Crystals that contain oxygen: calculated band gap and transverse speed of sound

In the table, calculated values of the band gap and transverse speed of sound are given for 8 crystals that contain oxygen. The calculations were performed with VASP 6.6.1 at the PBE level.

```
crystal            band gap (eV)  transverse speed of sound (km/s)
ZrSO (P2_13)                2.46                             3.273
LuYO3 (P-3m1)               4.22                             2.331
KBiO3 (R-3)                 1.19                             2.049
SiO2 (P6_222)               5.54                             3.534
WMo2O9 (Cmmm)               0.00                             4.725
MgZnIn4O8 (F-43m)           1.47                             3.100
CsLiMoO4 (F-43m)            4.37                             1.933
BaCaZr2O6 (Fm-3m)           3.23                             4.144
```

No clear relation between the band gap and the transverse speed of sound is apparent in this table. The transverse speed of sound ranges from 1.933 km/s for CsLiMoO4 to 4.725 km/s for WMo2O9.

It is known that PBE usually underestimates band gaps relative to measurement.